## Table of net spin moment per atom and mean nearest-neighbour distance for films with (100) faces

For 11 films with (100) faces I calculated the net spin moment per atom and mean nearest-neighbour distance with PBEsol, using VASP, and collected the results below.

```
crystal	crystal structure	film	net moment per atom (μB)	mean nearest-neighbour distance (Å)
NbFeO4(100)	Cmmm	6.5 Å	0.729	1.87
NaNiO2(100)	C2/m	10.0 Å	0.250	1.97
FeCo4(100)	C2/m	3.6 Å	1.923	2.35
Fe4Co(100)	C2/m	17.1 Å	2.358	2.39
LiFeAs(100)	P4/nmm	5.6 Å	0.483	2.39
Ni2Pd(100)	Immm	3.9 Å	0.632	2.40
Fe2CoNi(100)	Pmma	7.0 Å	1.919	2.44
GdNiSi(100)	P4/nmm	6.0 Å	2.405	2.46
MnGaFeBi(100)	Pmn2_1	8.2 Å	1.301	2.50
PdPt3Ru(100)	–	8 Å, Ru at the surface	0.262	2.62
Tl2FeGeTe4(100)	I-42m	12.3 Å	0.500	2.79
```

GdNiSi(100) has the largest net spin moment per atom in the table at 2.405 μB, and NaNiO2(100) the smallest at 0.250 μB. Sorting by net spin moment per atom tells little about mean nearest-neighbour distance. The two look unrelated in this set.